**Table of density and volume per atom for crystals that contain indium**

The density and volume per atom shown here for 15 crystals that contain indium come from PET-MAD-S 1.6+D3(BJ) calculations run in UPET 0.3.1. The mean atomic mass is taken from the formula rather than from the calculations.

```
crystal,structure,density (g/cm³),volume per atom (Å³),mean atomic mass (u)
Al2GaIn2Sb5,Imm2,5.16,30.95,96
In8Se7S,P3m1,5.40,28.89,94
Al2Ga3InSb6,Cm,5.18,29.59,92
ZnIn2Se4,Aem2,5.41,26.77,87
AlIn3Se4,Cm,5.09,28.02,86
ZnInAsSe,R3m,5.46,25.38,84
Ga4In4Se7S,Pm,5.21,26.33,83
GaInAsP,P3m1,5.04,23.90,73
Al3Ga2InAs6,P3m1,4.64,23.42,65
NaIn2AgS4,I-4,4.04,25.08,61
AlInCdS4,R3m,3.98,22.77,55
AlIn3N4,C2/m,7.78,11.40,53
Al2GaInS6,R3,3.90,18.36,43
Li2GaInS4,I-42m,3.27,20.74,41
InCuSi2O6,R3,5.71,9.61,33
```

- On the whole, a larger volume per atom goes along with a higher mean atomic mass in this table.
- Not every pair fits. The volume per atom of Li2GaInS4 is larger than that of AlIn3N4 (20.74 Å³ against 11.40 Å³), and still the mean atomic mass of Li2GaInS4 is lower (41 u against 53 u).
- Al2GaIn2Sb5 comes out on top for volume per atom with 30.95 Å³, while InCuSi2O6 sits at the bottom with 9.61 Å³.

Keep in mind that these results say nothing about whether each crystal can be made. Some are known only from calculations.